For 7 point defects in crystals that contain aluminium, we calculated the maximum shift of a host atom and outward shift of the neighbours using MEAM as implemented in LAMMPS 22 Jul 2025, and the results are collected here.

```
crystal  crystal structure                                                                 defect  max. shift of a host atom (Å)  mean outward shift of neighbours (Å)
AlN               wurtzite  N vacancy, −1.5% biaxial strain in the (0001) plane, cell of 35 atoms                          0.024                                 0.000
TiAl3                 C2/m                           Al vacancy (next to 12 Al), cell of 23 atoms                          0.046                                −0.011
MgAl2          cubic Laves                                    Al-on-Mg antisite, cell of 48 atoms                          0.051                                −0.012
Al3Pt2               P-3m1                                           Pt vacancy, cell of 29 atoms                          0.197                                −0.013
Al3Pd5                Pbam                   Pd vacancy (next to 5 Al and 7 Pd), cell of 31 atoms                          0.116                                −0.027
AlFe3                Fm-3m                   Fe vacancy (next to 4 Al and 4 Fe), cell of 31 atoms                          0.195                                −0.105
TiAlNi2            Heusler                                           Al vacancy, cell of 31 atoms                          0.243                                −0.243
```

The Al vacancy in TiAlNi2 shows the largest maximum shift of a host atom in the table, at 0.243 Å, while the N vacancy in AlN shows the smallest, at 0.024 Å. As a general tendency, the maximum shift of a host atom is smaller in crystals whose outward shift of the neighbours is larger. For the Pt vacancy in Al3Pt2 and the Pd vacancy in Al3Pd5 the pattern is reversed: the Pt vacancy in Al3Pt2 leads in outward shift of the neighbours (−0.013 Å against −0.027 Å), yet its maximum shift of a host atom is larger (0.197 Å against 0.116 Å).